## Comparing volume per atom and formation energy across crystals that contain samarium

Here we look at 9 crystals that contain samarium. For each one the table gives volume per atom and formation energy, calculated with PBE using VASP.

\begin{tabular}{lrrr}
\hline
crystal & structure & volume per atom (Å³) & formation energy (eV/atom) \\
\hline
SmTiSO2 & P4/mmm & 15.22 & -2.50 \\
Sm3Co2Cu2P4 & P-3m1 & 17.65 & -0.89 \\
Sm4Ni7Ge6 & Im-3m & 16.90 & -0.59 \\
Sm3Co2Sn7 & Cmmm & 23.87 & -0.49 \\
Sm2Ga8Co & P4/mmm & 18.84 & -0.48 \\
SmAlCo & Pnma & 18.58 & -0.39 \\
Sm2Co3Ge & P6\_3/mmc & 16.33 & -0.29 \\
Sm3CdNi2 & Fd-3m & 22.84 & -0.16 \\
Sm2Cr2Fe15 & R-3m & 13.25 & 0.04 \\
\hline
\end{tabular}

For the volume per atom, the two ends of the range are Sm3Co2Sn7 and Sm2Cr2Fe15. Sm3Co2Sn7 sits at the top with 23.87 Å³, and Sm2Cr2Fe15 sits at the bottom with 13.25 Å³. The volume per atom does not follow the formation energy in any obvious way. Neither one rises or falls with the other across the table.